Each of the 8 crystals of space group P2_1/m in the table was calculated with rev-vdW-DF2 in VASP, and the rows give the resulting effective electron mass, density and band gap.

```
crystal    electron mass (mₑ)  density (g/cm³)  band gap (eV)
AgCSN                    0.58            3.744            1.9
Ge3SO6                   0.92            4.101            3.0
SbAsS2I2                 0.29            4.998            1.3
ZnSnO2                   0.43            5.824            1.1
PbSnS2                   0.26            6.330            0.9
GeBiSbTe4                0.12            6.801            0.4
Hg2SeS                   0.30            8.161            0.9
Tl4O3                    0.27           10.296            0.7
```

The density and the band gap move mostly in opposite directions: a higher density usually goes with a smaller band gap. The density of Ge3SO6 is higher than that of AgCSN, 4.101 g/cm³ compared with 3.744 g/cm³, and still its band gap is larger: 3.0 eV for Ge3SO6, 1.9 eV for AgCSN. Of all crystals in the table, Tl4O3 has the highest density, at 10.296 g/cm³, and AgCSN the lowest, at 3.744 g/cm³. A mean density of 5.467 g/cm³ is found for the 5 crystals that contain sulfur, compared with 7.640 g/cm³ for all others.